# Crystals that contain arsenic: minimum direct gaps

The minimum direct gaps given here for 11 crystals that contain arsenic are computed values. They come from r2SCAN calculations carried out with VASP 6.6.1. Before these calculations, all structures had been relaxed with PBE. The column for mean atomic mass needs no calculation. The formula of each crystal determines it.

\begin{tabular}{lrrr}
\hline
crystal & structure & mean atomic mass (u) & minimum direct gap (eV) \\
\hline
Al4As3P & Pmm2 & 45 & 1.792 \\
AlGa2SbAs2 & I-4m2 & 73 & 0.520 \\
Na3AsS4 & P-42\_1c & 34 & 1.845 \\
GaAlAs2 & R3m & 62 & 1.107 \\
Ta2NbAsO10 & Pm & 49 & 0.931 \\
Ga5As4P & R3m & 68 & 0.810 \\
Ga4SbAs3 & P-43m & 78 & 0.147 \\
Al2In2Sb2AsP & Pmm2 & 79 & 0.480 \\
LaTiAsO6 & P312 & 40 & 3.087 \\
AlBAs2 & R3m & 47 & 0.711 \\
Ga2InAsP2 & Imm2 & 65 & 0.913 \\
\hline
\end{tabular}

In this table, the minimum direct gap mostly falls as the mean atomic mass rises. A few crystals may depart from this. The trend does not hold for GaAlAs2 and AlBAs2. GaAlAs2 has a higher mean atomic mass than AlBAs2 (62 u and 47 u). Its minimum direct gap of 1.107 eV is still larger than the 0.711 eV of AlBAs2. Averaged over the 3 crystals that contain antimony, the minimum direct gap is 0.382 eV. Averaged over the rest, it is 1.399 eV.

These calculations say nothing about whether all the crystals can be made. A few of them exist only on paper.